We calculated the bulk modulus, minimum optical phonon frequency and volume per atom of 10 crystals of four elements with SevenNet-0, using SevenNet, and collected the results in the table below.

| crystal | structure | bulk modulus (GPa) | min. optical phonon at Γ (cm⁻¹) | volume per atom (Å³) |
|---|---|---|---|---|
| EuScMn4P4 | P2/m | 90.9 | 96 | 16.0 |
| Co2NiRuSi8 | R3m | 154.7 | 41 | 13.5 |
| Sc2Al2SnC2 | R3m | 84.3 | 42 | 17.4 |
| Bi4SbIO4 | C2/m | 32.9 | -38 | 21.9 |
| MnFeCo2Pt4 | Pmm2 | 151.2 | 50 | 13.8 |
| La2ScAlO6 | Fm-3m | 170.7 | -215 | 12.2 |
| ZrHfGe2O8 | I-4 | 208.4 | 128 | 10.7 |
| Sr4IrSbO8 | C2/m | 93.9 | 62 | 15.0 |
| Ba2LiRuO6 | Fm-3m | 86.1 | 108 | 13.6 |
| Hf2NiPtGe2 | R3m | 139.9 | 54 | 18.2 |

For the bulk modulus, the range runs from 32.9 GPa for Bi4SbIO4 up to 208.4 GPa for ZrHfGe2O8. Crystals with a larger volume per atom tend to have a lower bulk modulus, though not in every case. The trend does not hold for Hf2NiPtGe2 and Ba2LiRuO6. The volume per atom is 18.2 Å³ for Hf2NiPtGe2 and 13.6 Å³ for Ba2LiRuO6, while the bulk modulus is 139.9 GPa for Hf2NiPtGe2, which is higher than the 86.1 GPa of Ba2LiRuO6. In the phonon table, negative frequencies stand for imaginary ones, which means the structure is not stable in this form. One limit to keep in mind: calculations of this kind do not show whether a crystal can be made, and some of these exist only on paper.